Here are calculated values for 8 films that contain indium, covering minimum direct gap, electron affinity and ionisation energy, obtained with MS2 using GPAW. Before these calculations, all structures had been relaxed with PBEsol.

```
crystal           crystal structure                     film  minimum direct gap (eV)  electron affinity (eV)  ionisation energy (eV)
In2O3(0001)                    R-3c                    9.7 Å                    1.677                     4.9                    6.60
Ga3InP4(010)                     Cm                    9.8 Å                    1.596                     4.3                    5.52
GaIn3As2P2(010)                  Cm                    4.2 Å                    2.086                     3.6                    5.42
AlIn2N3(110)                      –  11 Å, Al at the surface                    0.545                     4.9                    5.34
AlGaInAs3(11-20)               P3m1                    8.2 Å                    1.596                     4.0                    5.30
InCuSeS(11-20)                 P3m1                    4.0 Å                    1.175                     3.9                    5.08
InAs(110)               zinc blende                    8.6 Å                    1.065                     4.0                    5.05
Ga5In2N7(110)                     –  11 Å, In at the surface                    0.349                     4.4                    4.77
```

Looking at the minimum direct gap, the extremes are GaIn3As2P2(010) at 2.086 eV and Ga5In2N7(110) at 0.349 eV. There is a general tendency for the minimum direct gap to be larger where the ionisation energy is higher, with some exceptions. This does not hold for AlIn2N3(110) and InCuSeS(11-20): the ionisation energy of AlIn2N3(110) is higher (5.34 eV compared with 5.08 eV), but its minimum direct gap is smaller, 0.545 eV against 1.175 eV. Averaged over the 3 entries that contain arsenic, the minimum direct gap is 1.582 eV, while the remaining crystals average 1.068 eV. AlIn2N3(110) and AlGaInAs3(11-20) are close in ionisation energy (5.34 eV compared with 5.30 eV) while their minimum direct gap values, 0.545 eV and 1.596 eV, are well apart.